## Films with (11-20) faces: density of states near the Fermi level and work function

The data set covers 8 films with (11-20) faces. For each of them it gives the density of states near the Fermi level and work function, calculated with r2SCAN using VASP. Before these calculations, the crystal structures had been relaxed with PBEsol.

\begin{tabular}{lrrrr}
\hline
crystal & crystal structure & film & DOS within 0.2 eV of the Fermi level (states/eV per atom) & work function (eV) \\
\hline
Al2PN(11-20) & R-3m & 9.4 Å & 0.09 & 4.57 \\
Li2Si(11-20) & R-3m & 4.3 Å & 0.26 & 3.04 \\
YB2(11-20) & – & 10 Å, Y at the surface & 0.47 & 3.02 \\
NbN(11-20) & WC type & 8.8 Å & 0.51 & 4.15 \\
ZnCuSe2(11-20) & R3m & 3.9 Å & 0.80 & 5.96 \\
Re(11-20) & hcp & 4.1 Å & 1.04 & 4.44 \\
PdIr(11-20) & R-3m & 5.4 Å & 1.44 & 5.09 \\
Y(11-20) & hcp & 5.4 Å & 1.90 & 2.93 \\
\hline
\end{tabular}

As far as this table goes, density of states near the Fermi level does not follow work function in any clear way. At the top end of the work function range stands ZnCuSe2(11-20) with 5.96 eV. The bottom end is Y(11-20) with 2.93 eV.